Table of density of states near the Fermi level, distance to the site's neighbours and change in volume per atom for point defects in crystals that contain copper

This table gives the density of states near the Fermi level, distance to the site's neighbours and change in volume per atom of 6 point defects in crystals that contain copper, as obtained from rev-vdW-DF2 calculations carried out in Quantum ESPRESSO.

\begin{tabular}{lrrrrr}
\hline
crystal & crystal structure & defect & DOS within 0.4 eV of the Fermi level (states/eV per atom) & mean distance to neighbours (Å) & change in volume (\%) \\
\hline
CuSn5O6 & P4mm & 16.7\% N & 0.196 & 1.9523 & -2.62 \\
Al2CuAg & P4mm & 25\% Li & 0.339 & 2.7983 & -1.08 \\
CuSn3O4 & P4mm & Sb-doped, cell of 32 atoms & 0.117 & 2.1224 & -0.02 \\
AlCuSe2 & Amm2 & Si-doped, cell of 36 atoms & 0.216 & 2.5955 & 0.07 \\
CuSnO2 & P4mm & 25\% Ga & 0.175 & 1.9332 & 1.14 \\
Cu2TeS & P4mm & 12.5\% Br & 0.581 & 2.5475 & 2.36 \\
\hline
\end{tabular}

Looking down the table, one sees that the distance to the site's neighbours mostly follows the density of states near the Fermi level: crystals with a higher density of states near the Fermi level usually have a larger distance to the site's neighbours. The trend does not hold for CuSn5O6 with 16.7% N and Sb-doped CuSn3O4. Although CuSn5O6 with 16.7% N has the higher density of states near the Fermi level of the two (0.196 states/eV per atom against 0.117 states/eV per atom), its distance to the site's neighbours is smaller than that of Sb-doped CuSn3O4 (1.9523 Å against 2.1224 Å). For the 3 crystals that contain oxygen, the mean distance to the site's neighbours comes to 2.0026 Å. The other crystals give a mean of 2.6471 Å. The distance to the site's neighbours ranges from 1.9332 Å for CuSnO2 with 25% Ga to 2.7983 Å for Al2CuAg with 25% Li.